The table below gives defect formation energy, maximum shift of a host atom and outward shift of the neighbours for 12 point defects in crystals that contain niobium. All values were obtained from PBEsol calculations carried out in VASP 6.6.1.

| crystal | crystal structure | defect | defect formation energy (eV) | max. shift of a host atom (Å) | mean outward shift of neighbours (Å) |
|---|---|---|---|---|---|
| HfNb2O6 | P4_2/mnm | Hf vacancy, cell of 35 atoms | 4.17 | 0.4 | 0.13 |
| NbSiC2 | P3m1 | C-on-Si antisite, cell of 36 atoms | 3.96 | 0.4 | -0.26 |
| LiNbZnO4 | P4_122 | Li-on-Nb antisite, cell of 28 atoms | 11.69 | 0.3 | 0.02 |
| NbO2 | I4_1/a | O vacancy (site 1 of 2), cell of 23 atoms | 1.92 | 0.2 | -0.05 |
| TaNbVC3 | P3m1 | V vacancy, cell of 23 atoms | 4.84 | 0.1 | 0.04 |
| Nb2MoN3 | P-6m2 | Nb vacancy, cell of 23 atoms | 2.81 | 0.1 | 0.07 |
| Nb2InC | P6_3/mmc | Nb vacancy, cell of 31 atoms | 3.52 | 0.1 | -0.01 |
| Nb2CN | Imma | N-on-C antisite (site 2 of 2), cell of 32 atoms | -1.25 | 0.1 | 0.05 |
| TaNbSe2S2 | – | Se-on-S antisite, sheet, cell of 36 atoms | 0.40 | 0.0 | -0.01 |
| Nb6AlGa | Pm-3 | Nb-on-Ga antisite, cell of 32 atoms | 0.39 | 0.0 | 0.02 |
| TiNbMoSi6 | P2 | Nb-on-Ti antisite, cell of 36 atoms | 0.18 | 0.0 | 0.02 |
| TaNbP4 | Cm | Ta-on-Nb antisite, cell of 36 atoms | 0.07 | 0.0 | 0.00 |

The largest outward shift of the neighbours in the table belongs to the Hf vacancy in HfNb2O6 (0.13 Å), and the smallest to the C-on-Si antisite in NbSiC2 (-0.26 Å). Sorting the crystals by outward shift of the neighbours does not bring any clear order into their defect formation energies.